**Sheets that contain aluminium: energy above the bulk, minimum direct gap and mean nearest-neighbour distance**

The table below lists the energy above the bulk, minimum direct gap and mean nearest-neighbour distance of 7 sheets that contain aluminium, calculated at the PBE+D3(BJ) level with the unnamed plane-wave code.

| crystal | form | energy above the bulk (J/m²) | minimum direct gap (eV) | mean nearest-neighbour distance (Å) |
|---|---|---|---|---|
| AlGa2In3Se3S3 | 3 layers | 0.33 | 0.6 | 2.49 |
| Al2SeS | 3 layers | 0.29 | 2.5 | 2.38 |
| AlCl3 | single layer | 0.18 | 5.5 | 2.33 |
| Li3AlGa2S6 | 3 layers | 0.36 | 2.2 | 2.33 |
| Al2GaInTeSe3 | 4 layers | 0.30 | 1.0 | 2.50 |
| AlBr3 | 2 layers | 0.21 | 3.9 | 2.51 |
| AlGaTe2 | 2 layers | 0.31 | 1.8 | 2.58 |

There is a general tendency for the minimum direct gap to be smaller where the energy above the bulk is higher. Li3AlGa2S6 and Al2GaInTeSe3 are an exception: the energy above the bulk of Li3AlGa2S6 is higher (0.36 J/m² against 0.30 J/m²), but its minimum direct gap of 2.2 eV is larger than that of Al2GaInTeSe3 (1.0 eV). Of the crystals listed, AlCl3 has the largest minimum direct gap (5.5 eV) and AlGa2In3Se3S3 the smallest (0.6 eV).